Mean nearest-neighbour distance, density and band gap of crystals that contain mercury

Calculations with HISS in the unnamed code give the mean nearest-neighbour distance, density and band gap of 10 crystals that contain mercury, collected in the table below. No calculation was needed for the mean atomic mass, which the formula determines.

```
crystal     structure  mean nearest-neighbour distance (Å)  mean atomic mass (u)  density (g/cm³)  band gap (eV)
MgHg4Te5        I-4m2                                 2.81                146.47             7.07           0.78
HgS         rock salt                                 2.74                116.33             9.36           0.00
Zn2HgTe3   I2_12_12_1                                 2.71                119.02             7.22           0.78
HgSe         wurtzite                                 2.65                139.78             8.05           0.21
HgCdSe2            Cm                                 2.65                117.74             6.82           1.03
AlCu5Hg2         Fmmm                                 2.59                 93.24            10.76           0.00
GaCu5Hg2         Fmmm                                 2.59                 98.58            11.33           0.00
Zn2HgSe3   I2_12_12_1                                 2.52                 94.71             7.10           0.84
MgHg4S5         I-4m2                                 2.52                 98.70             6.61           1.37
Cu2HgSiS4       I-42m                                 2.23                 60.50             5.21           2.25
```

Among the 3 crystals that contain sulfur, the mean band gap is 1.21 eV. For all the others it is 0.52 eV. As a rule, the band gap falls as the density rises in this table. Not every pair fits. With a density of 7.10 g/cm³, Zn2HgSe3 is ahead of MgHg4Te5 at 7.07 g/cm³, but its band gap of 0.84 eV is larger than the 0.78 eV of MgHg4Te5.